Calculated density, density of states near the Fermi level, band gap and mean nearest-neighbour distance of crystals that contain zinc

Each row gives one of 7 crystals that contain zinc. The columns hold the density, density of states near the Fermi level, band gap and mean nearest-neighbour distance, as calculated with vdW-DF-cx in VASP.

```
crystal  structure  density (g/cm³)  DOS within 0.2 eV of the Fermi level (states/eV per atom)  band gap (eV)  mean nearest-neighbour distance (Å)
Zn2PbP2      P-4m2            6.845                                                       0.45          0.000                               2.6033
ScZn2Au    Heusler            9.732                                                       0.31          0.000                               2.7435
Zn2SeS        R-3m            5.795                                                       0.23          0.000                               2.5662
LiZn2Au    Heusler            9.540                                                       0.25          0.000                               2.6645
ZnSiN2       P-6m2            4.372                                                       0.27          0.000                               1.8130
Zn2AgAu    Heusler           11.785                                                       0.24          0.000                               2.7114
ZnSnN2       P-6m2            5.974                                                       0.26          0.000                               1.9906
```

The mean nearest-neighbour distance ranges from 1.8130 Å for ZnSiN2 to 2.7435 Å for ScZn2Au. Crystals with a higher density mostly have a larger mean nearest-neighbour distance as well. The tendency has exceptions. Compare Zn2AgAu with ScZn2Au. The density of Zn2AgAu is higher, at 11.785 g/cm³ versus 9.732 g/cm³. Its mean nearest-neighbour distance, at 2.7114 Å versus 2.7435 Å, is smaller all the same.